## Films that contain aluminium and their band gap, electron affinity and ionisation energy

The numbers below are calculated, not measured. They give band gap, electron affinity and ionisation energy for 16 films that contain aluminium, from revPBE runs in SIESTA. Before these runs, the structures were relaxed with a different method, PBE.

| crystal | crystal structure | film | band gap (eV) | electron affinity (eV) | ionisation energy (eV) |
|---|---|---|---|---|---|
| Al2O3(0001) | R-3c | 8.8 Å | 4.83 | 1.675 | 6.51 |
| LiAlO2(11-20) | R-3m | 5.7 Å | 3.63 | 2.226 | 5.86 |
| ScAlMgO4(11-20) | R3m | 4.9 Å | 3.57 | 1.568 | 5.14 |
| NbAlO4(100) | C2/m | 17.5 Å | 3.14 | 4.280 | 7.42 |
| AlGaO3(100) | C2/m | 5.2 Å | 2.28 | 4.318 | 6.60 |
| Al4InSb5(11-20) | R3m | 4.5 Å | 1.48 | 3.360 | 4.85 |
| AlGa2Sb2As(11-20) | P3m1 | 4.3 Å | 1.47 | 3.384 | 4.86 |
| Al2Ga3P5(11-20) | R3m | 7.8 Å | 1.39 | 3.930 | 5.32 |
| AlGaIn2Sb4(11-20) | R3m | 4.6 Å | 1.28 | 3.437 | 4.71 |
| Al3GaPN3(11-20) | P3m1 | 5.0 Å | 1.25 | 3.734 | 4.98 |
| Al2GaAs3(100) | I-4m2 | 8.1 Å | 1.20 | 3.840 | 5.04 |
| Al4SbAsP2(11-20) | R3m | 8.1 Å | 0.95 | 3.975 | 4.93 |
| CaAl2SiPb(11-20) | P3m1 | 4.3 Å | 0.75 | 3.135 | 3.88 |
| Sc2AlN3(001) | Immm | 18.5 Å | 0.71 | 2.094 | 2.80 |
| BaAl2Si2(010) | Pnma | 4.3 Å | 0.49 | 2.670 | 3.16 |
| Al4GaAs2P3(100) | Imm2 | 5.9 Å | 0.41 | 4.858 | 5.26 |

Crystals with a higher ionisation energy mostly have a larger band gap as well. It's a tendency, not a rule. Compare Al4GaAs2P3(100) with AlGaIn2Sb4(11-20). Al4GaAs2P3(100) has a higher ionisation energy (5.26 eV against 4.71 eV). Its band gap, though, is smaller: 0.41 eV against 1.28 eV. ScAlMgO4(11-20) and Al2GaAs3(100) are close in ionisation energy (5.14 eV, 5.04 eV) but not in band gap (3.57 eV, 1.20 eV).